The table lists the gap between filled and empty levels and maximum atomic spin moment of 13 point defects in crystals that contain zinc, calculated with HSE06 in VASP 6.6.1. Prior to these calculations, the structures were relaxed with PBE.

| crystal | crystal structure | defect | gap between filled and empty levels (eV) | max. spin moment of an atom (μB) |
|---|---|---|---|---|
| ZnCd2S3 | P3m1 | Mn-doped, cell of 24 atoms | 2.2 | 4.5 |
| ZnCdHgS3 | P3m1 | Mn-doped, +2% biaxial strain in the (0001) plane, cell of 24 atoms | 1.4 | 4.5 |
| ZnCdTe2 | R3m | 25% Mn | 1.5 | 4.5 |
| ZnAlGaO4 | R3m | 25% N | 1.0 | 0.6 |
| ZnSnO3 | C2/m | 16.7% Ga | 1.0 | 0.5 |
| ZnGa2O4 | spinel | 12.5% N | 0.0 | 0.5 |
| ZnCdO2 | P3m1 | Zn vacancy (site 2 of 2), cell of 31 atoms | 0.1 | 0.5 |
| MgZn4CdO6 | Cm | Zn vacancy (site 2 of 4), cell of 23 atoms | 0.2 | 0.5 |
| ZnBeS2 | P3m1 | Be-on-S antisite (next to 3 Be and 1 Zn), −3% biaxial strain in the (0001) plane, cell of 36 atoms | 0.7 | 0.4 |
| MgZn3O4 | P3m1 | Ag-doped, cell of 32 atoms | 0.0 | 0.3 |
| ZnSe | wurtzite | As-doped, +2% biaxial strain in the (0001) plane, cell of 36 atoms | 0.2 | 0.2 |
| ZnCdTeSe | P3m1 | Cd-on-Te antisite, cell of 36 atoms | 0.0 | 0.1 |
| La2TiZnO6 | R-3 | Zn-on-La antisite, cell of 30 atoms | 0.1 | 0.1 |

A tendency was seen for the maximum atomic spin moment to be larger in crystals with a larger gap between filled and empty levels. An exception was As-doped ZnSe, whose gap between filled and empty levels of 0.2 eV exceeded the 0.0 eV of ZnGa2O4 with 12.5% N, while its maximum atomic spin moment of 0.2 μB was smaller than the 0.5 μB of ZnGa2O4 with 12.5% N. The Be-on-S antisite in ZnBeS2 and the Zn vacancy in ZnCdO2 also ran counter to the tendency, in that the Be-on-S antisite in ZnBeS2 had a larger gap between filled and empty levels than the Zn vacancy in ZnCdO2 (0.7 eV and 0.1 eV, respectively) but a maximum atomic spin moment that was smaller (0.4 μB compared with 0.5 μB).